**Computed work function, maximum atomic spin moment and mean nearest-neighbour distance for films that contain selenium**

The table that follows gathers 11 films that contain selenium together with their work function, maximum atomic spin moment and mean nearest-neighbour distance. The values are not measured but calculated, with PBEsol as implemented in GPAW.

| crystal | crystal structure | film | work function (eV) | max. spin moment of an atom (μB) | mean nearest-neighbour distance (Å) |
|---|---|---|---|---|---|
| V5Se2O8(100) | – | 11 Å, Se at the surface | 5.2 | 1.3 | 1.92 |
| Fe3Te4Se2(010) | – | 9 Å, Se at the surface | 4.9 | 1.2 | 2.43 |
| Cr3Se4(001) | C2/m | 16.8 Å | 4.8 | 3.2 | 2.46 |
| V2SeS(11-20) | – | 7 Å, S at the surface | 4.5 | 1.7 | 2.38 |
| TiCrSe2(11-20) | P-3m1 | 5.4 Å | 4.2 | 3.3 | 2.48 |
| V3P2Se(10-10) | – | 8 Å, Se at the surface | 4.3 | 0.2 | 2.34 |
| VCrSe2(10-10) | P-3m1 | 6.3 Å | 4.6 | 3.0 | 2.46 |
| MnCdSeS(11-20) | R3m | 7.6 Å | 4.5 | 4.1 | 2.47 |
| Fe2TeSe(100) | Pmmn | 5.8 Å | 4.6 | 1.6 | 2.37 |
| ScMn2Se3(001) | – | 8 Å, Mn at the surface | 4.1 | 4.0 | 2.61 |
| Fe3TeSe2(10-10) | – | 10 Å, Te at the surface | 4.6 | 1.9 | 2.47 |

On the whole, crystals with a larger maximum atomic spin moment also have a larger mean nearest-neighbour distance, although the rule is not without exceptions. Consider Cr3Se4(001) and Fe3TeSe2(10-10). The maximum atomic spin moment is 3.2 μB for Cr3Se4(001) and 1.9 μB for Fe3TeSe2(10-10), so Cr3Se4(001) has the larger maximum atomic spin moment. Its mean nearest-neighbour distance, however, is smaller: 2.46 Å, as against 2.47 Å.

Fe2TeSe(100) and Fe3Te4Se2(010) also run against the tendency: the maximum atomic spin moment is 1.6 μB for Fe2TeSe(100) and 1.2 μB for Fe3Te4Se2(010), yet the mean nearest-neighbour distance is 2.37 Å for Fe2TeSe(100) and 2.43 Å for Fe3Te4Se2(010), so the mean nearest-neighbour distance of Fe2TeSe(100) is smaller. No crystal in the table exceeds MnCdSeS(11-20) in maximum atomic spin moment (4.1 μB), and none falls below V3P2Se(10-10) (0.2 μB). I have separated the 4 crystals that contain vanadium from the rest. Their mean maximum atomic spin moment is 1.6 μB, against 2.8 μB for the others.